Films with (001) faces: calculated mean nearest-neighbour distance, ionisation energy and minimum direct gap

For this exercise we take 14 films with (001) faces and tabulate their mean nearest-neighbour distance, ionisation energy and minimum direct gap, values that were calculated with PBE using Quantum ESPRESSO.

```
crystal      crystal structure                     film  mean nearest-neighbour distance (Å)  ionisation energy (eV)  minimum direct gap (eV)
ScAlO3(001)               C2/m                    5.8 Å                               1.8158                    6.50                    3.408
YVO4(001)               I4_1/a                   11.3 Å                               1.8258                    7.28                    2.670
BiAsO4(001)             I4_1/a                    8.9 Å                               1.8531                    7.28                    2.683
LaNbO4(001)             I4_1/a                    5.9 Å                               1.9515                    6.82                    4.260
HfO2(001)               rutile                    6.4 Å                               1.9585                    6.41                    4.247
HfSnO4(001)             P2_1/c                    8.1 Å                               2.0171                    6.55                    2.191
GaBiO3(001)               C2/m                   13.8 Å                               2.0495                    5.11                    2.021
ZrHfO4(001)               P2_1                   15.8 Å                               2.0606                    4.51                    2.885
LiInO2(001)           I4_1/amd                    4.8 Å                               2.1660                    5.29                    1.016
OsS2(001)                 Pa-3                    5.7 Å                               2.2845                    4.92                    0.545
SrO(001)             rock salt                   13.0 Å                               2.5353                    3.60                    2.438
CaSe(001)            rock salt                   14.9 Å                               2.9455                    4.80                    2.185
BaSrS2(001)                  –  12 Å, Ba at the surface                               3.0284                    3.81                    2.244
Hg(001)                    bcc                    3.8 Å                               3.4766                    5.50                    2.619
```

Broadly speaking, the crystals with a larger mean nearest-neighbour distance are those with a lower ionisation energy, though the link is a tendency rather than a rule. Hg(001) and ZrHfO4(001) go against this tendency. Hg(001) has the larger mean nearest-neighbour distance (3.4766 Å against 2.0606 Å), yet its ionisation energy is higher: 5.50 eV against 4.51 eV. The mean nearest-neighbour distance ranges from 1.8158 Å for ScAlO3(001) up to 3.4766 Å for Hg(001).